## A comparison of crystals that contain sulfur by band gaps

My calculations with PBE+D3 in CP2K gave the band gaps of the 8 crystals that contain sulfur shown in the table. The crystal structures used here had already been relaxed with PBE+D3(BJ). I added the mean atomic mass for comparison. It is taken from the formula and is not an output of the calculations.

| crystal | mean atomic mass (u) | band gap (eV) |
|---|---|---|
| BiSb3Te5S (Cm) | 124.43 | 0.00 |
| SnS2 (P6_3mc) | 60.94 | 1.00 |
| In2S3 (P-3m1) | 65.16 | 0.50 |
| As2Se3S11 (P-1) | 46.21 | 0.74 |
| Ga2SeS (Cm) | 62.62 | 1.12 |
| Ga4Te3Se2S (Cm) | 85.17 | 0.00 |
| Na2SO4 (Fddd) | 20.29 | 5.18 |
| In6Se5S (Cm) | 92.99 | 0.32 |

The mean atomic mass and the band gap mostly move in opposite directions: when the mean atomic mass is higher, the band gap is usually smaller. I noticed at least one case that does not fit. With 62.62 u, the mean atomic mass of Ga2SeS is higher than the 46.21 u of As2Se3S11, but the band gap of Ga2SeS is larger, at 1.12 eV against 0.74 eV.